### Table of maximum atomic spin moment, maximum gap near the Fermi level, change in volume per atom and distance to the site's neighbours for point defects in crystals that contain oxygen

The maximum atomic spin moment, maximum gap near the Fermi level, change in volume per atom and distance to the site's neighbours of 9 point defects in crystals that contain oxygen are tabulated below. I obtained them from calculations with PBE, carried out in VASP.

\begin{tabular}{lrrrrrr}
\hline
crystal & crystal structure & defect & max. spin moment of an atom (μB) & max. gap near the Fermi level (eV) & change in volume (\%) & mean distance to neighbours (Å) \\
\hline
YTaO4 & C2/c & 25\% Ti & 0.873 & 2.79 & -3.59 & 2.271 \\
ZrP2O7 & Pa-3 & Cl-doped, cell of 40 atoms & 0.236 & 2.73 & 0.79 & 2.214 \\
ZnGeO3 & R-3 & Ag-doped, cell of 40 atoms & 0.419 & 1.02 & 1.92 & 2.182 \\
ScGaO3 & R3c & 16.7\% N & 0.527 & 1.93 & 2.96 & 2.156 \\
MgO & rock salt & N-doped, cell of 54 atoms & 0.443 & 3.69 & 0.58 & 2.143 \\
HfO2 & P2\_1/c & 12.5\% Nb & 0.698 & 3.00 & -0.44 & 2.138 \\
AlGaO3 & C2/m & 8.33\% N & 0.455 & 2.13 & 1.50 & 2.019 \\
SrTiO3 & cubic perovskite & 25\% V & 0.720 & 1.24 & -1.28 & 1.935 \\
Si3GeO8 & P1 & Ga-doped, cell of 24 atoms & 0.199 & 4.38 & 2.33 & 1.839 \\
\hline
\end{tabular}

The data show an inverse link between maximum atomic spin moment and change in volume per atom, although some crystals may not follow it. An example against the trend: ScGaO3 with 16.7% N has a larger maximum atomic spin moment than Cl-doped ZrP2O7, 0.527 μB compared with 0.236 μB, and still a larger change in volume per atom, 2.96 % compared with 0.79 %. No crystal in the table exceeds YTaO4 with 25% Ti in maximum atomic spin moment (0.873 μB), and none falls below Ga-doped Si3GeO8 (0.199 μB).